## Table of effective hole mass, effective electron mass, ionisation energy and electron affinity for sheets that contain selenium

This page collects calculated effective hole mass, effective electron mass, ionisation energy and electron affinity for 7 sheets that contain selenium. The calculations were carried out in SIESTA at the LDA level. All structures had been relaxed beforehand, with PBE+D3(BJ).

| crystal | form | hole mass (mₑ) | electron mass (mₑ) | ionisation energy (eV) | electron affinity (eV) |
|---|---|---|---|---|---|
| ZrSe2 | single layer | 0.16 | 0.335 | 5.8 | 5.48 |
| ZrSnSe3S | single layer | 0.28 | 0.553 | 6.2 | 5.49 |
| PtSnSe2S2 | single layer | 0.39 | 0.495 | 5.6 | 4.92 |
| SnSeS | 2 layers | 0.42 | 0.323 | 6.3 | 5.60 |
| WSeS | single layer | 0.48 | 0.372 | 5.7 | 3.97 |
| GaSe | 3 layers | 1.63 | 0.121 | 5.4 | 4.28 |
| In4Se3S | single layer | 3.30 | 0.187 | 6.2 | 4.56 |

In general, the effective electron mass is smaller where the effective hole mass is larger. PtSnSe2S2 and ZrSe2 go against this. Although the effective hole mass of PtSnSe2S2 (0.39 mₑ) is larger than that of ZrSe2 (0.16 mₑ), a larger effective electron mass is obtained for PtSnSe2S2: 0.495 mₑ against 0.335 mₑ.

The mean effective electron mass is 0.457 mₑ for the 3 crystals that contain tin and 0.254 mₑ for all others. The largest effective electron mass in the table is found for ZrSnSe3S (0.553 mₑ), the smallest for GaSe (0.121 mₑ).